# Density, effective electron mass and volume per atom for a set of crystals that contain aluminium

Listed here are the density, effective electron mass and volume per atom of 10 crystals that contain aluminium. All values were obtained from PBEsol calculations run in GPAW 26.7.0.

| crystal | structure | density (g/cm³) | electron mass (mₑ) | volume per atom (Å³) |
|---|---|---|---|---|
| Li2AlGaTeSe3 | P1 | 4.0 | 0.27 | 24.638 |
| BaAlBO3F2 | P-62c | 4.5 | 0.45 | 11.942 |
| TaAlGe2O6 | Fm-3m | 6.6 | 0.27 | 11.240 |
| AlIn2As2P | Imm2 | 4.8 | 0.05 | 25.230 |
| AlGaIn2SeS3 | Pm | 4.8 | 0.36 | 21.883 |
| AlGa2As3 | P3m1 | 4.7 | 0.05 | 23.006 |
| SrAl2SnO6 | R32 | 5.7 | 0.26 | 10.450 |
| Al3B3SbP2N3 | P31m | 3.8 | 0.28 | 12.306 |
| LuAl2BiO6 | P4/mmm | 8.7 | 0.32 | 10.247 |
| Al2InN3 | Cmc2_1 | 4.9 | 0.25 | 11.918 |

The highest density in the table is found for LuAl2BiO6 (8.7 g/cm³), and the lowest density for Al3B3SbP2N3 (3.8 g/cm³). Density and volume per atom run roughly against each other: the crystals with a higher density mostly have a smaller volume per atom. Exceptions exist, such as AlIn2As2P compared with Al3B3SbP2N3. The density of AlIn2As2P (4.8 g/cm³) is higher than that of Al3B3SbP2N3 (3.8 g/cm³), but its volume per atom (25.230 Å³) is larger than 12.306 Å³. Although the atoms of AlIn2As2P take up more room than those of Al3B3SbP2N3, AlIn2As2P has the higher density. The reason is the mean atomic mass, which is 73 u for AlIn2As2P and 28 u for Al3B3SbP2N3, and density is that mass divided by the volume per atom. The 4 crystals that contain oxygen have a mean density of 6.4 g/cm³. For the remaining crystals it is 4.5 g/cm³.

It cannot be concluded from such calculations that every one of these crystals can be synthesised. Some are known only as hypothetical structures.